Density of states near the Fermi level, work function and mean nearest-neighbour distance of selected films that contain cadmium

Calculated values of density of states near the Fermi level, work function and mean nearest-neighbour distance are tabulated for 9 films that contain cadmium. The method is PBEsol and the unnamed program.

| crystal | crystal structure | film | DOS within 0.2 eV of the Fermi level (states/eV per atom) | work function (eV) | mean nearest-neighbour distance (Å) |
|---|---|---|---|---|---|
| CdO(001) | rock salt | 4.7 Å | 0.11 | 5.0 | 2.33 |
| CdSe(110) | rock salt | 9.9 Å | 0.21 | 4.9 | 2.73 |
| ThZr2Cd6(11-20) | – | 8 Å, Zr at the surface | 1.39 | 4.3 | 2.97 |
| ThCd3(0001) | – | 10 Å, Cd at the surface | 0.69 | 3.6 | 3.03 |
| La2CdPd2(101) | P4/mbm | 7.0 Å | 0.88 | 3.0 | 2.82 |
| CdSnSb2(11-20) | R3m | 6.9 Å | 0.55 | 4.8 | 2.79 |
| Cd2SeS(100) | P4/nmm | 10.0 Å | 0.09 | 4.6 | 2.58 |
| CdCoO2(10-10) | R-3m | 4.4 Å | 0.61 | 4.6 | 1.97 |
| Th3Cd4Hg2(11-20) | – | 7 Å, Cd at the surface | 1.08 | 4.0 | 3.01 |

Crystals with a higher density of states near the Fermi level mostly have a smaller work function. The tendency does not hold for CdSe(110) and Cd2SeS(100). Although CdSe(110) has the higher density of states near the Fermi level of the two (0.21 states/eV per atom, 0.09 states/eV per atom), its work function of 4.9 eV is larger than the 4.6 eV of Cd2SeS(100).